**Ionisation energy, minimum direct gap and surface energy of films that contain germanium**

What follows is a table of 12 films that contain germanium. The ionisation energy, minimum direct gap and surface energy given for each were calculated in GPAW 26.7.0 with PBEsol.

| crystal | crystal structure | film | ionisation energy (eV) | minimum direct gap (eV) | surface energy (J/m²) |
|---|---|---|---|---|---|
| Ge2SnTe3(010) | Cm | 4.2 Å | 4.4 | 0.6 | 0.3 |
| GePb2C(11-20) | R3m | 4.0 Å | 4.5 | 0.5 | 0.5 |
| Ge4Sn2Te3Se3(010) | Cm | 18.8 Å | 4.5 | 0.4 | 0.3 |
| Si3GeC2(110) | C222_1 | 13.6 Å | 4.8 | 0.6 | 1.4 |
| Ge3TeSeS(010) | Cm | 5.9 Å | 4.8 | 0.7 | 0.4 |
| MgGeAs2(110) | I-42d | 6.3 Å | 5.1 | 0.4 | 0.7 |
| Ga2GeS(110) | I-42d | 4.0 Å | 5.2 | 1.6 | 0.5 |
| Si2GeN4(100) | P2_1/m | 13.5 Å | 6.9 | 1.8 | 2.2 |
| ZrGeO4(010) | Cmmm | 13.4 Å | 7.4 | 1.2 | 1.1 |
| Zn2GeO4(110) | I-42d | 12.6 Å | 7.5 | 2.1 | 0.9 |
| GeSnO4(110) | I4_1md | 9.2 Å | 8.1 | 1.7 | 1.1 |
| SiGeO4(001) | P2_1 | 14.0 Å | 8.1 | 2.7 | 1.6 |

A higher surface energy mostly goes together with a higher ionisation energy in this table, although some crystals depart from this. Compare Si2GeN4(100) with GeSnO4(110). The surface energy is 2.2 J/m² for Si2GeN4(100) and 1.1 J/m² for GeSnO4(110), so that of Si2GeN4(100) is higher. Even so, the ionisation energy of Si2GeN4(100), 6.9 eV, is lower than that of GeSnO4(110), 8.1 eV. If we separate the 3 crystals that contain silicon from the rest, the mean surface energy is 1.7 J/m² in the first group and 0.6 J/m² in the second.